Table of minimum direct gaps: crystals that contain indium

We ran rSCAN calculations in VASP for 9 crystals that contain indium, and the table shows the resulting minimum direct gaps. The structures used here were relaxed beforehand with PBE+D3(BJ). No calculation was needed for the mean atomic mass, because it is set by the formula of each crystal.

```
crystal           minimum direct gap (eV)  mean atomic mass (u)
InTe (C2/m)                          0.45                 121.2
InSe (P-6m2)                         0.70                  96.9
InSe (R3m)                           0.70                  96.9
In4Se3S (P3m1)                       0.77                  91.0
GaInSe2 (P6_3mc)                     0.81                  85.6
In2SeS (P-3m1)                       0.98                  85.2
AlGaIn2Se6 (Cm)                      1.59                  80.0
InS (C2/m)                           1.80                  73.4
InB3N4 (Imm2)                        0.72                  25.4
```

At the upper end of the minimum direct gap range is InS, with 1.80 eV. At the lower end is InTe, with 0.45 eV. As a rule of thumb for this set, the higher the mean atomic mass, the smaller the minimum direct gap, with some exceptions. The trend does not hold for In2SeS and InB3N4. In2SeS has a higher mean atomic mass than InB3N4 (85.2 u and 25.4 u). Its minimum direct gap of 0.98 eV is still larger than the 0.72 eV of InB3N4.